### Values of volume per atom and minimum optical phonon frequency in crystals of two elements

The table lists the volume per atom and minimum optical phonon frequency of 16 crystals of two elements. All values come from calculations with EAM in LAMMPS 22 Jul 2025.

<table>
<tr><th>crystal</th><th>structure</th><th>volume per atom (Å³)</th><th>min. optical phonon at Γ (cm⁻¹)</th></tr>
<tr><td>Mg7Zr</td><td>Fm-3m</td><td>21.9</td><td>94.69</td></tr>
<tr><td>MgAg2</td><td>cubic Laves</td><td>19.5</td><td>25.33</td></tr>
<tr><td>AgAu6</td><td>C2/m</td><td>16.9</td><td>57.90</td></tr>
<tr><td>Ta4W5</td><td>P-3m1</td><td>16.7</td><td>88.63</td></tr>
<tr><td>TaW2</td><td>Fmmm</td><td>16.4</td><td>87.20</td></tr>
<tr><td>TiMo2</td><td>I4/mmm</td><td>16.1</td><td>177.91</td></tr>
<tr><td>AlPt3</td><td>Cu3Au type</td><td>15.0</td><td>93.15</td></tr>
<tr><td>Co2Ag3</td><td>R-3m</td><td>14.8</td><td>55.06</td></tr>
<tr><td>CoAg</td><td>P-3m1</td><td>14.3</td><td>61.65</td></tr>
<tr><td>Cu2Au</td><td>cubic Laves</td><td>13.6</td><td>26.48</td></tr>
<tr><td>FePd</td><td>WC type</td><td>13.3</td><td>103.87</td></tr>
<tr><td>NiPd</td><td>C2/m</td><td>13.1</td><td>85.77</td></tr>
<tr><td>Ta5Co11</td><td>P4mm</td><td>12.7</td><td>63.26</td></tr>
<tr><td>CoCu8</td><td>I4/mmm</td><td>11.8</td><td>138.09</td></tr>
<tr><td>CoCu7</td><td>Pmmm</td><td>11.7</td><td>54.31</td></tr>
<tr><td>Fe2Ni3</td><td>Immm</td><td>11.2</td><td>65.08</td></tr>
</table>

No clear pattern connects the minimum optical phonon frequencies in this table with the volumes per atom.